### Table of gap between filled and empty levels and defect formation energy for selenium vacancies

15 selenium vacancies with their gap between filled and empty levels and defect formation energy, calculated with r2SCAN in the unnamed code.

```
crystal     crystal structure                                                                  defect  gap between filled and empty levels (eV)  defect formation energy (eV)
Sc2SeO2                I4/mmm                                            Se vacancy, cell of 44 atoms                                      0.02                         3.708
Cu2GeSe3                   Cc                              Se vacancy (site 3 of 3), cell of 35 atoms                                      0.15                         1.722
Sn2SeS3                     –                                     Se vacancy, sheet, cell of 35 atoms                                      0.93                         1.685
MgMnCr4Se8              F-43m                    Se vacancy (next to 3 Cr and 1 Mn), cell of 27 atoms                                      0.00                         3.446
ZnCd3Se4                P-43m                                            Se vacancy, cell of 31 atoms                                      1.83                         2.878
SrSe                rock salt                                            Se vacancy, cell of 31 atoms                                      0.43                         5.203
SnPb3Se4               Pmn2_1                              Se vacancy (site 3 of 3), cell of 31 atoms                                      0.44                         2.384
ZnCd6Se3S4                R3m                              Se vacancy (site 3 of 3), cell of 41 atoms                                      1.23                         2.857
SnPb6Se6S                 R3m                              Se vacancy (site 2 of 6), cell of 41 atoms                                      0.38                         2.547
GaCuSeS                    Cc  Se vacancy, +0.75% biaxial strain in the (001) plane, cell of 31 atoms                                      0.93                         2.682
GaInSe2                     –             Se vacancy (next to 1 Ga and 2 In), sheet, cell of 47 atoms                                      1.70                         1.981
Zn2InCuSe4              I-42m                                            Se vacancy, cell of 31 atoms                                      0.99                         2.822
Pb7TeSe5S                 R3m                              Se vacancy (site 2 of 5), cell of 41 atoms                                      0.67                         2.563
Mo5Te2Se8                   –                       Se vacancy (site 7 of 8), sheet, cell of 29 atoms                                      0.87                         2.922
CaSeO4                 I4_1/a                                            Se vacancy, cell of 23 atoms                                      0.87                         6.580
```

Of all entries, the Se vacancy in ZnCd3Se4 has the largest gap between filled and empty levels and the Se vacancy in MgMnCr4Se8 the smallest gap between filled and empty levels, with 1.83 eV and 0.00 eV. Defect formation energy shows no clear dependence on gap between filled and empty levels among these crystals. The 3 crystals that contain zinc have a mean gap between filled and empty levels of 1.35 eV, the others 0.62 eV.

Neutral defects only, with energies taken relative to the pure elements as the source and sink of atoms.